# Crystals of space group R-3m that contain nickel: calculated mean nearest-neighbour distance and formation energy

Here we have 7 crystals of space group R-3m that contain nickel, and for each of them the mean nearest-neighbour distance and formation energy as calculated with PET-OMat-S. The calculations were run in UPET.

\begin{tabular}{lrr}
\hline
crystal & mean nearest-neighbour distance (Å) & formation energy (eV/atom) \\
\hline
CoNiSi4 & 2.31 & -0.4273 \\
Al3Ni2 & 2.48 & -0.3475 \\
NiPt2IrSi2 & 2.42 & -0.1527 \\
Ni3Pt & 2.50 & 0.0202 \\
Ni3Ir & 2.51 & 0.0623 \\
FeCoNi6 & 2.42 & 0.0712 \\
NiAu & 2.68 & 0.1657 \\
\hline
\end{tabular}

The formation energy spans from -0.4273 eV/atom for CoNiSi4 up to 0.1657 eV/atom for NiAu. If we compare the mean nearest-neighbour distance with the formation energy, we find that the two rise together for the most part. One exception is Ni3Pt compared with FeCoNi6. Although the mean nearest-neighbour distance of Ni3Pt is larger, at 2.50 Å against 2.42 Å, its formation energy of 0.0202 eV/atom is lower than the 0.0712 eV/atom of FeCoNi6.